Calculated surface energy and mean nearest-neighbour distance of films with (001) faces

Below are the calculated surface energy and mean nearest-neighbour distance of 8 films with (001) faces. All values come from PET-MAD-S 1.6 calculations in UPET 0.3.1.

```
crystal       crystal structure    film  surface energy (J/m²)  mean nearest-neighbour distance (Å)
PtRu2(001)                 Immm   8.2 Å                  3.198                                 2.58
HfTi4N5(001)               Immm   7.6 Å                  3.059                                 2.03
TiSi2(001)                 Fddd  17.0 Å                  1.944                                 2.50
Sc2SnO5(001)               Cmcm  10.4 Å                  1.525                                 1.99
Zn2C(001)              P4_2/mnm   6.6 Å                  1.381                                 1.94
SrF2(001)                  Pnma   3.7 Å                  0.511                                 2.37
Li2PtF6(001)           P4_2/mnm  13.7 Å                  0.421                                 1.94
PbCO3(001)                 Pnma   4.3 Å                  0.321                                 1.51
```

As a tendency, the surface energy is higher for the crystals with a larger mean nearest-neighbour distance. The tendency fails for SrF2(001) and Sc2SnO5(001). Although SrF2(001) has the larger mean nearest-neighbour distance, 2.37 Å against 1.99 Å, its surface energy of 0.511 J/m² is lower than the 1.525 J/m² of Sc2SnO5(001). The mean nearest-neighbour distance ranges from 1.51 Å for PbCO3(001) to 2.58 Å for PtRu2(001).